I calculated the maximum atomic spin moment, formation energy and volume per atom for 15 crystals that contain magnesium with PBE+U, using VASP 6.6.1, and put the results in the table below. The mean atomic mass doesn't come out of the calculations at all. It is fixed by the formula.

```
crystal,structure,mean atomic mass (u),max. spin moment of an atom (μB),formation energy (eV/atom),volume per atom (Å³)
Gd2Mg2AlSi4,Cmce,55.8,6.91,-0.33,19.7
EuMg3Ge3,Cmcm,63.3,6.74,-0.38,23.2
Mg2NiIrO6,P2_1/c,39.6,1.70,-1.89,10.3
Mg3VNi3O8,C2/m,28.5,1.78,-2.21,10.1
MgVCuO4,Cmcm,29.0,0.00,-2.22,11.4
Mg2MnAs2O8,P2_1/c,29.3,4.64,-2.30,14.4
MgMnGeO4,Pnma,30.8,4.64,-2.43,12.0
Mg2VO4,I4_1/amd,23.4,0.99,-2.81,10.7
KMgNiF6,Imma,26.2,2.33,-2.85,14.9
Na2MgNiF7,Imma,23.8,2.34,-2.88,12.6
Eu2MgWO6,Fm-3m,60.8,6.73,-2.97,12.9
Mg2Ta2MnO8,C2/c,45.6,4.62,-3.11,11.8
K4MgMn3F12,Im-3m,28.7,4.67,-3.17,14.9
Sr2Mg2MnF10,C2/m,31.3,4.67,-3.77,13.3
Sr4Mg3CoF16,Cm,32.8,2.80,-3.84,14.0
```

Broadly, the crystals with a larger maximum atomic spin moment are the ones with a larger volume per atom, though there are exceptions. A case that breaks the pattern is MgMnGeO4. Its maximum atomic spin moment is larger than that of KMgNiF6 (4.64 μB vs. 2.33 μB), and still its volume per atom is smaller, 12.0 Å³ against 14.9 Å³ for KMgNiF6. EuMg3Ge3 has the largest volume per atom in the table (23.2 Å³), and Mg3VNi3O8 has the smallest volume per atom (10.1 Å³).